I used GPAW with HSE06@PBE to calculate the ionisation energy, electron affinity and minimum direct gap of 12 films that contain tellurium, and the table lists the results. The structures used here had previously been relaxed with PBEsol.

| crystal | crystal structure | film | ionisation energy (eV) | electron affinity (eV) | minimum direct gap (eV) |
|---|---|---|---|---|---|
| TeO2(001) | P4_32_12 | 7.4 Å | 7.0 | 2.463 | 4.49 |
| LiAgTe(110) | half-Heusler | 9.2 Å | 4.8 | 2.832 | 2.01 |
| CdPb3Te4(100) | C2/m | 21.9 Å | 4.3 | 3.420 | 1.11 |
| Li2Te(111) | antifluorite | 7.4 Å | 5.1 | 1.337 | 3.80 |
| Zn2TeS(11-20) | P3m1 | 6.1 Å | 6.2 | 3.199 | 3.07 |
| CdTe(110) | zinc blende | 6.9 Å | 5.6 | 3.399 | 2.24 |
| ZnCdTe2(110) | I-42d | 4.5 Å | 5.8 | 2.941 | 2.90 |
| Pb5Te2Se3(100) | C2/m | 12.7 Å | 5.1 | 3.700 | 1.38 |
| GeSnTe2(010) | Cm | 6.4 Å | 4.6 | 4.036 | 0.83 |
| Cd3Te2Se(100) | I-4m2 | 9.0 Å | 5.8 | 3.756 | 2.01 |
| MgTe(11-20) | wurtzite | 20.5 Å | 6.3 | 2.971 | 3.37 |
| Bi2Sb2Te3S3(010) | Cm | 4.1 Å | 5.4 | 3.296 | 2.09 |

GeSnTe2(010) has the largest electron affinity in the table, at 4.036 eV, while Li2Te(111) has the smallest, at 1.337 eV. As a tendency, the minimum direct gap and the electron affinity run in opposite directions: the crystals whose minimum direct gap is larger mostly have an electron affinity that is smaller. Zn2TeS(11-20) does not fit this tendency: its minimum direct gap is larger than that of LiAgTe(110) (3.07 eV against 2.01 eV), yet its electron affinity is larger (3.199 eV against 2.832 eV).